Formation energy, density of states near the Fermi level and mean nearest-neighbour distance of crystals of two elements

The formation energy, density of states near the Fermi level and mean nearest-neighbour distance of 7 crystals of two elements were calculated with PBEsol, using VASP, and are given in the table.

| crystal | structure | formation energy (eV/atom) | DOS within 0.2 eV of the Fermi level (states/eV per atom) | mean nearest-neighbour distance (Å) |
|---|---|---|---|---|
| Fe4Ru | Fmmm | 0.14 | 1.0 | 2.416 |
| GdCd2 | cubic Laves | −0.32 | 1.1 | 3.088 |
| TiGe | P2_13 | −0.53 | 1.0 | 2.609 |
| Ta4W3 | R3m | 0.33 | 0.9 | 2.750 |
| Cu3Bi | Fm-3m | 0.31 | 0.3 | 2.728 |
| BP | WC type | 0.78 | 0.3 | 2.171 |
| Cu2Ir | P-3m1 | 0.07 | 0.7 | 2.543 |

Density of states near the Fermi level tends to be lower where formation energy is higher. Compare Fe4Ru and Cu2Ir. Fe4Ru has a higher formation energy (0.14 eV/atom vs 0.07 eV/atom), but its density of states near the Fermi level is higher: 1.0 states/eV per atom vs 0.7 states/eV per atom.